**Computed band gaps of crystals of space group P-31m**

For 8 crystals of space group P-31m we calculated the band gaps with LDA in GPAW 26.7.0, and the table collects the results. We took the structures as relaxed with PBEsol and did not relax them again. Keep in mind that the mean atomic mass comes from the formula, not from the calculations.

```
crystal   mean atomic mass (u)  band gap (eV)
MgNi5Te6                  90.3           0.00
CdSb2O6                   50.2           1.47
AuPdSn2                  135.2           0.00
Nb2PbO6                   54.3           1.98
CaSb2O6                   42.2           2.77
PbSb2O6                   60.7           1.86
CuAuSn2                  124.5           0.00
PbAs2O6                   50.3           2.13
```

Group the crystals into those that contain oxygen, 5 of them, and the others. The mean band gap is 2.04 eV for the first group and 0.00 eV for the second. As a rough pattern, crystals with a larger band gap tend to have a lower mean atomic mass, though not every pair follows it. Nb2PbO6 and CdSb2O6 go against the trend. Nb2PbO6 has the larger band gap of the two (1.98 eV versus 1.47 eV), but its mean atomic mass of 54.3 u is higher than the 50.2 u we get for CdSb2O6.